## Calculated band gaps for crystals of space group R-3m

Below you will find 16 crystals of space group R-3m. Their band gaps were calculated with HSEsol, and VASP 6.6.1 was the program used. For the geometry, the structures were taken as relaxed earlier with PBE+D3(BJ). Keep in mind that the mean atomic mass needs no calculation of this kind, since the formula already fixes it.

```
crystal   band gap (eV)  mean atomic mass (u)
CdCl2             4.685                 61.10
MgI2              4.121                 92.70
ZrNCl             2.729                 46.89
GaS               2.281                 50.89
As2S3             1.098                 49.20
Bi2S3             0.994                102.83
Bi2Se3            0.498                130.97
Sb2S3             0.493                 67.94
Bi2Te3            0.490                160.15
Bi2Te2S           0.386                141.04
Sb2Te2Se          0.367                115.54
Sb2TeSe2          0.351                105.81
Bi2Te2Se          0.321                150.43
Nb3Br8            0.161                 83.45
As                0.000                 74.92
S                 0.000                 32.06
```

Here is a series in which only one element moves down its group: As2S3 1.098 eV, Sb2S3 0.493 eV, Bi2S3 0.994 eV. The band gap neither rises nor falls all the way through. Comparing band gap and mean atomic mass in this table, no clear relation between the two appears. Look at Bi2Se3 next to Sb2S3. Both have about the same band gap (0.498 eV against 0.493 eV), but the mean atomic mass is 130.97 u for Bi2Se3 and 67.94 u for Sb2S3.